We calculated the heat capacity at 300 K, mean nearest-neighbour distance and formation energy of 16 crystals of the Cu3Au type with PBEsol in Quantum ESPRESSO 7.5 and list the results below.

| crystal | isobaric heat capacity at 300 K (J/(K·mol of atoms)) | mean nearest-neighbour distance (Å) | formation energy (eV/atom) |
|---|---|---|---|
| NbRh3 | 24.18 | 2.719 | −0.555 |
| YPd3 | 24.94 | 2.871 | −0.863 |
| Cu3Pd | 24.31 | 2.583 | −0.097 |
| LaIn3 | 25.52 | 3.326 | −0.526 |
| Au3Rh | 25.62 | 2.832 | 0.156 |
| Al3Rh | 23.24 | 2.716 | −0.492 |
| InPd3 | 25.18 | 2.807 | −0.452 |
| CaTl3 | 26.28 | 3.361 | −0.281 |
| TiRh3 | 24.37 | 2.688 | −0.647 |
| TiPd3 | 24.35 | 2.736 | −0.679 |
| Ag3Au | 25.35 | 2.868 | −0.044 |
| AuPd3 | 25.38 | 2.778 | −0.050 |
| CdAu3 | 26.00 | 2.914 | −0.129 |
| InAu3 | 26.88 | 2.934 | −0.117 |
| ZrAl3 | 23.04 | 2.877 | −0.487 |
| YIn3 | 25.40 | 3.228 | −0.493 |

Ordered by heat capacity at 300 K, the crystals fall roughly into the same order of mean nearest-neighbour distance. The trend does not hold for TiRh3 relative to ZrAl3. The heat capacity at 300 K is higher for TiRh3 (24.37 J/(K·mol of atoms)) than for ZrAl3 (23.04 J/(K·mol of atoms)), while the mean nearest-neighbour distance is smaller for TiRh3 (2.688 Å) than for ZrAl3 (2.877 Å). AuPd3 and YPd3 also break the trend: the heat capacity at 300 K of AuPd3 is higher, at 25.38 J/(K·mol of atoms) compared with 24.94 J/(K·mol of atoms), yet its mean nearest-neighbour distance is smaller, at 2.778 Å compared with 2.871 Å. The heat capacity at 300 K ranges from 23.04 J/(K·mol of atoms) for ZrAl3 to 26.88 J/(K·mol of atoms) for InAu3. A mean heat capacity at 300 K of 25.85 J/(K·mol of atoms) is found for the 5 crystals that contain gold, compared with 24.62 J/(K·mol of atoms) for all others.